# Degree of spin polarisation near the Fermi level and density of states near the Fermi level across a set of crystals that contain palladium

Using VASP 6.6.1 with RPBE, the degree of spin polarisation near the Fermi level and density of states near the Fermi level were calculated for 12 crystals that contain palladium. The table below shows what came out. These calculations did not relax the structures themselves. The structures had already been relaxed with PBE. We should keep in mind that the mean atomic mass is not a calculated result. It is simply read off from the formula.

```
crystal     structure  degree of spin polarisation (%)  mean atomic mass (u)  DOS within 0.2 eV of the Fermi level (states/eV per atom)
MnFeNi4Pd2      P-4m2                             47.8                 69.80                                                        0.7
Co4PdPt          R-3m                             66.3                 89.54                                                        1.1
CoPd             P3m1                             70.9                 82.68                                                        1.0
Co2PdPt          Pmmm                             70.8                104.84                                                        1.2
MnZnPd2          Pmmm                             16.1                 83.29                                                        0.3
Ni4PdPt          R-3m                             37.5                 89.38                                                        1.7
CoPd             R-3m                             75.7                 82.68                                                        1.2
NiPd          WC type                             84.0                 82.56                                                        2.0
MnFeCo3Pd3       P4mm                             64.2                 75.86                                                        0.9
FePdAs          P-62m                             52.2                 79.06                                                        1.0
Mn4PdPt          R-3m                             59.5                 86.88                                                        0.8
MnPdAs          P-62m                             19.6                 78.76                                                        0.4
```

There is a tendency in the table: where the degree of spin polarisation near the Fermi level is higher, the density of states near the Fermi level is usually higher as well. It is a tendency, not a strict law, so some crystals may not follow it. We can see an exception when we compare CoPd (P3m1) with Ni4PdPt. CoPd (P3m1) has the higher degree of spin polarisation near the Fermi level (70.9 % against 37.5 %), and yet its density of states near the Fermi level of 1.0 states/eV per atom is lower than the 1.7 states/eV per atom of Ni4PdPt. Taking the mean degree of spin polarisation near the Fermi level over the 5 crystals that contain cobalt gives 69.6 %. For the remaining crystals, the mean is 45.2 %.